The following table gives calculated lattice parameter c and mean nearest-neighbour distance for 6 crystals of space group P6_222 that contain oxygen. The calculations used LDA as implemented in SIESTA 5.4.2.

\begin{tabular}{lrr}
\hline
crystal & c (Å) & mean nearest-neighbour distance (Å) \\
\hline
SnO2 & 6.67 & 1.9450 \\
CaSeO4 & 6.50 & 1.7998 \\
CaSO4 & 6.16 & 1.6270 \\
GeO2 & 5.95 & 1.7444 \\
SiO2 & 5.52 & 1.6082 \\
CO2 & 4.63 & 1.3852 \\
\hline
\end{tabular}

Among the crystals listed, SnO2 has the largest lattice parameter c, at 6.67 Å, and CO2 the smallest lattice parameter c, at 4.63 Å. On the whole, the mean nearest-neighbour distance increases with the lattice parameter c, though the trend admits exceptions. CaSO4 has a larger lattice parameter c than GeO2 (6.16 Å against 5.95 Å), yet its mean nearest-neighbour distance is smaller, at 1.6270 Å against 1.7444 Å.